## Band gaps of crystals that contain arsenic

This file holds band gaps for 9 crystals that contain arsenic. The values come from GLLB-SC calculations run in GPAW. Before these calculations, all structures had been relaxed with PBEsol. The column for mean atomic mass is taken from the formula. No calculation was needed for it.

```
crystal        structure  band gap (eV)  mean atomic mass (u)
Al3Tl3SbAs2P3       P31m            0.4                 88.22
K4ZnAs2             R-3m            2.7                 53.09
KZnAs           P6_3/mmc            1.2                 59.80
Al2GaAs3           I-4m2            2.2                 58.08
CdAs2             I4_122            0.6                 87.42
Ga5As3P2            Imm2            1.7                 63.53
PbAsO3             Fm-3m            1.1                 66.02
B6SbAsP4            C222            1.2                 32.12
RuAsS             P2_1/c            1.4                 69.35
```

As a rule of thumb, a larger band gap comes with a lower mean atomic mass in this table. Some crystals do not follow it. One exception is Ga5As3P2. It has a larger band gap than B6SbAsP4 (1.7 eV against 1.2 eV), but its mean atomic mass is higher (63.53 u against 32.12 u).